Here are 8 sheets that contain silicon, each with its electron affinity and ionisation energy as calculated using r2SCAN+D3(BJ) in the unnamed plane-wave code.

| crystal | form | electron affinity (eV) | ionisation energy (eV) |
|---|---|---|---|
| SiSbTe3 | single layer | 3.8 | 5.111 |
| SiS | single layer | 4.7 | 5.160 |
| SiBiTe3 | 2 layers | 3.9 | 5.260 |
| SiTe2 | 2 layers | 3.9 | 5.305 |
| YSiTe3 | single layer | 4.6 | 5.943 |
| ScSiSe3 | single layer | 4.9 | 6.492 |
| SiS2 | parallel, S over a deeper S | 5.0 | 6.734 |
| Al2Si4O11 | single layer | 2.1 | 7.267 |

Of all the crystals here, SiS2 has the largest electron affinity, at 5.0 eV, and Al2Si4O11 the smallest electron affinity, at 2.1 eV. Knowing the electron affinity of a crystal in this table tells one little about its ionisation energy.